## Crystals of space group P6/mmm compared by volume per atom and maximum atomic spin moment

The table collects PBE results from VASP for the volume per atom and maximum atomic spin moment of 9 crystals of space group P6/mmm.

| crystal | volume per atom (Å³) | max. spin moment of an atom (μB) |
|---|---|---|
| YNi4C | 12.2 | 0.0 |
| ZrCo6Ge6 | 13.3 | 0.0 |
| TiMn6Ge6 | 14.0 | 2.1 |
| ScCr6Ge6 | 14.1 | 0.0 |
| LaNi5 | 14.4 | 0.3 |
| NdMn6Ge6 | 14.7 | 2.8 |
| YGa3Ni2 | 16.1 | 0.0 |
| SrIn3Ni2 | 21.2 | 0.0 |
| KIn3Cd6Co2 | 24.1 | 0.7 |

No consistent trend links the volume per atom to the maximum atomic spin moment among the crystals listed. Separating the 4 crystals that contain germanium from the rest gives mean values of volume per atom of 14.0 Å³ and 17.6 Å³, respectively.